Table 1 lists the density of states near the Fermi level and distance to the site's neighbours of 16 point defects in crystals that contain zirconium, calculated at the PBEsol level with VASP 6.6.1.

```json
[
  {"crystal": "ZrV2", "crystal structure": "I4_1/amd", "defect": "12.5% Ta, +2.4% biaxial strain in the (001) plane", "DOS within 0.4 eV of the Fermi level (states/eV per atom)": 1.7, "mean distance to neighbours (Å)": 3.004},
  {"crystal": "ZrNb2", "crystal structure": "cubic Laves", "defect": "25% Hf", "DOS within 0.4 eV of the Fermi level (states/eV per atom)": 1.5, "mean distance to neighbours (Å)": 3.242},
  {"crystal": "Zr3Sn", "crystal structure": "Pm-3n", "defect": "Ge-doped, cell of 32 atoms", "DOS within 0.4 eV of the Fermi level (states/eV per atom)": 1.3, "mean distance to neighbours (Å)": 3.043},
  {"crystal": "Zr2Ir", "crystal structure": "I4/mcm", "defect": "Cu-doped, cell of 24 atoms", "DOS within 0.4 eV of the Fermi level (states/eV per atom)": 1.2, "mean distance to neighbours (Å)": 2.774},
  {"crystal": "ZrNi2", "crystal structure": "cubic Laves", "defect": "25% Sc", "DOS within 0.4 eV of the Fermi level (states/eV per atom)": 0.9, "mean distance to neighbours (Å)": 2.873},
  {"crystal": "Zr5Pb3", "crystal structure": "P6_3/mcm", "defect": "Mg-doped, cell of 32 atoms", "DOS within 0.4 eV of the Fermi level (states/eV per atom)": 0.7, "mean distance to neighbours (Å)": 3.078},
  {"crystal": "Zr3O", "crystal structure": "R-3c", "defect": "S-doped, cell of 32 atoms", "DOS within 0.4 eV of the Fermi level (states/eV per atom)": 0.6, "mean distance to neighbours (Å)": 2.428},
  {"crystal": "ZrRuP", "crystal structure": "Pnma", "defect": "25% As", "DOS within 0.4 eV of the Fermi level (states/eV per atom)": 0.6, "mean distance to neighbours (Å)": 2.651},
  {"crystal": "ZrTi3Cr2N6", "crystal structure": "P2/m", "defect": "16.7% C", "DOS within 0.4 eV of the Fermi level (states/eV per atom)": 0.5, "mean distance to neighbours (Å)": 2.102},
  {"crystal": "ZrTi2N3", "crystal structure": "I4/mmm", "defect": "Hf-doped, cell of 30 atoms", "DOS within 0.4 eV of the Fermi level (states/eV per atom)": 0.4, "mean distance to neighbours (Å)": 2.164},
  {"crystal": "ZrRuPb2O6", "crystal structure": "I4mm", "defect": "16.7% N", "DOS within 0.4 eV of the Fermi level (states/eV per atom)": 0.4, "mean distance to neighbours (Å)": 2.092},
  {"crystal": "Zr4VC5", "crystal structure": "R-3m", "defect": "20% B", "DOS within 0.4 eV of the Fermi level (states/eV per atom)": 0.3, "mean distance to neighbours (Å)": 2.417},
  {"crystal": "ZrTiC2", "crystal structure": "R-3m", "defect": "25% W", "DOS within 0.4 eV of the Fermi level (states/eV per atom)": 0.3, "mean distance to neighbours (Å)": 2.181},
  {"crystal": "Zr5C2N3", "crystal structure": "R-3m", "defect": "6.67% Hf", "DOS within 0.4 eV of the Fermi level (states/eV per atom)": 0.3, "mean distance to neighbours (Å)": 2.238},
  {"crystal": "Zr3CN2", "crystal structure": "I4/mmm", "defect": "B-doped, cell of 30 atoms", "DOS within 0.4 eV of the Fermi level (states/eV per atom)": 0.3, "mean distance to neighbours (Å)": 2.327},
  {"crystal": "ZrHfC2", "crystal structure": "R-3m", "defect": "O-doped, cell of 28 atoms", "DOS within 0.4 eV of the Fermi level (states/eV per atom)": 0.2, "mean distance to neighbours (Å)": 2.362}
]
```

Across the table, density of states near the Fermi level and distance to the site's neighbours broadly rise together. For ZrRuPb2O6 with 16.7% N and O-doped ZrHfC2, the trend does not hold: the density of states near the Fermi level is 0.4 states/eV per atom for ZrRuPb2O6 with 16.7% N and 0.2 states/eV per atom for O-doped ZrHfC2, whereas the distance to the site's neighbours is 2.092 Å and 2.362 Å, respectively, so the distance to the site's neighbours of ZrRuPb2O6 with 16.7% N is smaller. The distance to the site's neighbours ranges from 2.092 Å for ZrRuPb2O6 with 16.7% N to 3.242 Å for ZrNb2 with 25% Hf.